Computed mean nearest-neighbour distance, surface energy and density of states near the Fermi level across films with (11-20) faces

The table lists mean nearest-neighbour distance, surface energy and density of states near the Fermi level for 8 films with (11-20) faces, calculated with PBEsol in SIESTA 5.4.2.

```
crystal         crystal structure   film  mean nearest-neighbour distance (Å)  surface energy (J/m²)  DOS within 0.2 eV of the Fermi level (states/eV per atom)
Y(11-20)                      hcp  5.4 Å                               3.3656                   1.25                                                       2.03
In2Te3(11-20)                R-3m  8.6 Å                               2.8430                   0.43                                                       0.20
Ag(11-20)                    R-3m  7.2 Å                               2.8137                   1.29                                                       0.24
Li3ZnSn(11-20)                R3m  9.1 Å                               2.6579                   0.86                                                       0.25
TaHgS2(11-20)                R-3m  8.3 Å                               2.4815                   0.74                                                       0.27
NbP(11-20)                WC type  8.2 Å                               2.4794                   2.68                                                       0.51
Al3Ni(11-20)                 R-3m  5.7 Å                               2.4710                   1.55                                                       0.53
ZrTiN2(11-20)               P-6m2  7.7 Å                               2.0736                   2.93                                                       0.57
```

Across the table, mean nearest-neighbour distances and surface energies mostly move in opposite directions. Compare Y(11-20) with TaHgS2(11-20): the mean nearest-neighbour distance of Y(11-20) is larger at 3.3656 Å (against 2.4815 Å), but its surface energy of 1.25 J/m² is higher than the 0.74 J/m² of TaHgS2(11-20). Of all entries, In2Te3(11-20) shows the lowest surface energy, 0.43 J/m², and ZrTiN2(11-20) the highest surface energy, 2.93 J/m².